The following table gives calculated change in volume per atom and distance to the site's neighbours for 12 point defects in crystals that contain boron. The calculations used PBE and were carried out in VASP.

| crystal | crystal structure | defect | change in volume (%) | mean distance to neighbours (Å) |
|---|---|---|---|---|
| YB2C2 | P4/mbm | N-doped, cell of 30 atoms | -0.1 | 1.54 |
| MoB2 | P6_3/mmc | S-doped, cell of 48 atoms | 1.8 | 1.87 |
| VB2 | P6/mmm | P-doped, cell of 24 atoms | 4.2 | 1.87 |
| LaB5C | P4mm | Si-doped, cell of 28 atoms | 5.6 | 1.93 |
| B6PN5 | Cm | O-doped, cell of 36 atoms | 1.4 | 1.79 |
| AlGa3B2P6 | Pm | 16.7% C | -9.0 | 1.93 |
| Pt2B | P6_3/mmc | 6.25% Ir | -0.6 | 2.16 |
| GaBP2 | P-4m2 | 12.5% Cd | 1.0 | 2.44 |
| BN | I-4m2 | C-doped, −2% biaxial strain in the (001) plane, cell of 32 atoms | 0.6 | 1.57 |
| B2PN | Cm | O-doped, cell of 32 atoms | -0.9 | 1.84 |
| MgAl3B8 | P6/mmm | 3.12% C | -0.3 | 1.70 |
| Ga2InBP4 | P3m1 | Sn-doped, cell of 32 atoms | 0.6 | 2.50 |

Of the crystals listed, Si-doped LaB5C has the largest change in volume per atom (5.6 %) and AlGa3B2P6 with 16.7% C has the smallest change in volume per atom (-9.0 %). The distance to the site's neighbours and the change in volume per atom of these crystals do not follow each other in any clear way. Splitting the table by whether the crystals contain gallium gives a mean change in volume per atom of -2.5 % for those 3 crystals and 1.3 % for the rest.